This table summarises the electron affinity and minimum direct gap of 9 films with (100) faces. Each value comes from an RPBE calculation run in VASP 6.6.1. All structures were first relaxed with PBE and then used unchanged in the calculations.

```
crystal	crystal structure	film	electron affinity (eV)	minimum direct gap (eV)
SnO2(100)	P4_2/nmc	7.2 Å	6.18	0.57
AlIn2SbAs2(100)	Imm2	6.5 Å	4.42	0.74
Si2GeC(100)	Pmn2_1	8.6 Å	4.26	0.78
Si3GeSn2(100)	Imm2	8.3 Å, H-capped	3.62	0.81
BaZnPF(100)	P4/nmm	6.3 Å	2.73	1.01
Pb6SeS5(100)	C2/m	12.8 Å	3.20	1.20
SiGeO4(100)	Cmmm	15.3 Å	5.24	2.58
HfO2(100)	P4_2/nmc	9.0 Å	1.81	3.19
Al2O3(100)	C2/m	5.8 Å	2.63	4.24
```

On the whole, the electron affinity tends to fall as the minimum direct gap rises. SiGeO4(100) and Si3GeSn2(100) go against this tendency. SiGeO4(100) has the larger minimum direct gap (2.58 eV against 0.81 eV), yet its electron affinity is larger (5.24 eV against 3.62 eV). The 4 crystals that contain oxygen have a mean minimum direct gap of 2.65 eV, compared with 0.91 eV for the rest.